**Substitution energy and density of states near the Fermi level, point defects in crystals that contain phosphorus**

The table lists substitution energy and density of states near the Fermi level for 11 point defects in crystals that contain phosphorus, calculated with r2SCAN in VASP.

| crystal | crystal structure | defect | substitution energy (eV) | DOS within 0.4 eV of the Fermi level (states/eV per atom) |
|---|---|---|---|---|
| BaFe2AsP | I4mm | Cs-doped, cell of 25 atoms | 1.935 | 0.71 |
| MoP | WC type | Pb-doped, cell of 36 atoms | 6.095 | 0.42 |
| Ta2WMoP4 | Amm2 | Te-doped, cell of 24 atoms | 3.188 | 0.33 |
| Hf4BiAsP2 | P-6m2 | Y-doped, cell of 32 atoms | -0.621 | 0.32 |
| TiMoP2 | Imm2 | S-doped, cell of 36 atoms | -0.065 | 0.30 |
| KTiPBr2 | P-6m2 | Se-doped, cell of 35 atoms | -1.531 | 0.23 |
| InPd5P | P4/mmm | As-doped, cell of 28 atoms | 0.535 | 0.21 |
| MoP2 | Cmc2_1 | Zr-doped, cell of 36 atoms | -0.517 | 0.20 |
| Ca2Cu6P5 | I4/mmm | Hf-doped, cell of 26 atoms | 2.300 | 0.18 |
| Al2Ga2AsPN2 | P2 | Si-doped, cell of 32 atoms | 2.298 | 0.15 |
| Ga3PN2 | P3m1 | Ge-doped, cell of 36 atoms | 1.298 | 0.10 |

Substitution energy and density of states near the Fermi level are not clearly related here. The substitution energy of Pb-doped MoP, 6.095 eV, is the highest in the table. That of Se-doped KTiPBr2, -1.531 eV, is the lowest. The defects are neutral. Their energies are for atoms exchanged with the pure elements.